**Calculated surface energy, ionisation energy and band gap of films with (100) faces**

In what follows, 8 films with (100) faces are compared by their surface energy, ionisation energy and band gap, all calculated with PBE in VASP.

```
crystal,crystal structure,film,surface energy (J/m²),ionisation energy (eV),band gap (eV)
Cs2SnCl6(100),Fm-3m,7.6 Å,0.08,7.2,2.878
Hg5Te3Se2(100),Imm2,6.9 Å,0.13,5.1,0.679
AlGa4Sb5(100),Imm2,4.4 Å,0.39,4.9,1.011
CaCdF4(100),Pmmn,5.8 Å,0.57,6.8,3.602
LaAgSO(100),P4/nmm,4.1 Å,0.62,4.8,1.432
GeO2(100),Pbcn,4.4 Å,1.13,8.0,2.078
LaAlO3(100),I4/mcm,10.8 Å,1.17,6.1,3.759
HfTiO4(100),C2/m,6.1 Å,1.46,5.6,2.014
```

- Crystals with a higher ionisation energy mostly have a larger band gap as well.
- Against this tendency, GeO2(100) has a higher ionisation energy than LaAlO3(100) (8.0 eV against 6.1 eV) but a smaller band gap (2.078 eV against 3.759 eV).
- In the comparison of Hg5Te3Se2(100) with LaAgSO(100), the tendency is also broken. Here Hg5Te3Se2(100) shows the higher ionisation energy, 5.1 eV as opposed to 4.8 eV, but a band gap of 0.679 eV that is smaller than the 1.432 eV of LaAgSO(100).
- Of the crystals listed, LaAlO3(100) has the largest band gap, 3.759 eV, and Hg5Te3Se2(100) the smallest, 0.679 eV.